**Table of minimum direct gaps for crystals that contain copper**

The table lists the minimum direct gaps of 11 crystals that contain copper, as calculated with PBEsol in FLEUR MaX-R8.1. Relaxation of the crystal structures had been carried out with r2SCAN in advance. The mean atomic mass column follows directly from the formula, not from the calculations.

| crystal | minimum direct gap (eV) | mean atomic mass (u) |
|---|---|---|
| LaCuSeO (P4/nmm) | 1.5 | 74.4 |
| ScCuSe2 (I-42d) | 1.3 | 66.6 |
| CsCuCl2 (P4/nmm) | 1.6 | 66.8 |
| Y2CuAgO4 (P-6m2) | 2.3 | 51.7 |
| TlCu7O4 (P2/m) | 0.6 | 59.4 |
| AlGaCu2S4 (I-4) | 1.2 | 44.0 |
| Cu2Se (Pn-3m) | 1.6 | 68.7 |
| BaCu2Se2 (I4/mmm) | 0.4 | 84.5 |
| Cu7AgO4 (P2/m) | 0.5 | 51.4 |
| Cu7AuO4 (P2/m) | 0.4 | 58.8 |
| Cs6CuAgO2 (P-6m2) | 1.5 | 100.1 |

The mean atomic mass of Y2CuAgO4 (51.7 u) is close to that of Cu7AgO4 (51.4 u), while the minimum direct gap differs markedly: 2.3 eV against 0.5 eV. For these crystals, the minimum direct gap shows no clear dependence on the mean atomic mass.